For 15 crystals that contain cobalt, the maximum atomic spin moments were calculated with PBE, using GPAW. The table collects the results. The mean atomic mass in the table follows from the formula alone and needs no calculation.

```
crystal     structure  max. spin moment of an atom (μB)  mean atomic mass (u)
FeCo3B4            Pm                             1.022                  34.5
MnCoCl2F2        Cmmm                             4.282                  37.1
BaCo2AsPO8         R3                             2.559                  37.6
Ti6Al7Co3        Pmm2                             0.278                  40.8
Li2TiCoAs2      P-4m2                             0.889                  45.1
Na2CoNiAs2      P-4m2                             1.120                  52.2
CoRu3Si4           Pm                             0.496                  59.3
Co3IrSi4           Pm                             0.307                  60.2
Sr2CoWS6        Fm-3m                             1.180                  61.0
YCo4Ni          P-6m2                             1.557                  63.9
TiCoCuRu         P4mm                             1.124                  67.9
Ta3NbCo8          R3m                             0.361                  92.3
FeCoPt2          Pmmm                             2.986                 126.2
FeCoPt2         I-4m2                             2.938                 126.2
TaCoRe           P3m1                             1.717                 142.0
```

Of all entries, MnCoCl2F2 shows the largest maximum atomic spin moment and Ti6Al7Co3 the smallest maximum atomic spin moment. No clear connection between the maximum atomic spin moment and the mean atomic mass appears among these crystals.